## Results for point defects in crystals that contain germanium: change in volume per atom and density of states near the Fermi level

Calculations with PBE in VASP gave the change in volume per atom and density of states near the Fermi level of the 6 point defects in crystals that contain germanium shown below.

```
crystal,crystal structure,defect,change in volume (%),DOS within 0.4 eV of the Fermi level (states/eV per atom)
Ti2SiGe,Pmmm,25% Al,0.58,0.66
Ni2Ge,Pnma,12.5% Si,-1.03,0.49
MnCo2Ge,Heusler,6.25% Ni,0.50,0.41
Si4GeC3,P-43m,12.5% Ga,1.51,0.21
Si5GeSnC5,P3m1,5% B,0.72,0.13
CdGeN2,R3m,"In-doped, cell of 28 atoms",0.77,0.08
```

Crystals with a higher density of states near the Fermi level tend to have a smaller change in volume per atom. An exception is Ti2SiGe with 25% Al. With a higher density of states near the Fermi level than Ni2Ge with 12.5% Si (0.66 states/eV per atom and 0.49 states/eV per atom), it has the larger change in volume per atom (0.58 % and -1.03 %). Ti2SiGe with 25% Al shows the highest density of states near the Fermi level of the set, 0.66 states/eV per atom, and In-doped CdGeN2 the lowest, 0.08 states/eV per atom.